The band gaps of crystals that contain oxygen from calculation

Calculations with VASP at the LDA level supply the band gaps of the 10 crystals that contain oxygen assembled in the table. All crystals were first relaxed at the rVV10 level, and these structures were then used throughout. Only the mean atomic mass is independent of the calculations, being determined by the formula alone.

| crystal | structure | band gap (eV) | mean atomic mass (u) |
|---|---|---|---|
| SnO | Pmn2_1 | 1.4 | 67 |
| SnO | Pnma | 1.4 | 67 |
| CdSnO2 | Cmc2_1 | 0.2 | 66 |
| NbSn2BiO6 | Pmm2 | 1.5 | 64 |
| Ti2PbBiO6 | R3 | 0.0 | 61 |
| PdPtTe4O10 | P-1 | 0.4 | 61 |
| MgCd3Sn2O6 | P4mm | 0.0 | 58 |
| BiSbAs2O8 | Pm | 3.0 | 51 |
| PdPtSe4O10 | P-1 | 0.5 | 49 |
| PdPtS4O10 | P-1 | 0.4 | 37 |

No consistent connection between the mean atomic mass and the band gap emerges from these data. Replacing one element by the next heavier member of its group, as in PdPtS4O10 0.4 eV, PdPtSe4O10 0.5 eV, PdPtTe4O10 0.4 eV, does not shift the band gap consistently in one direction.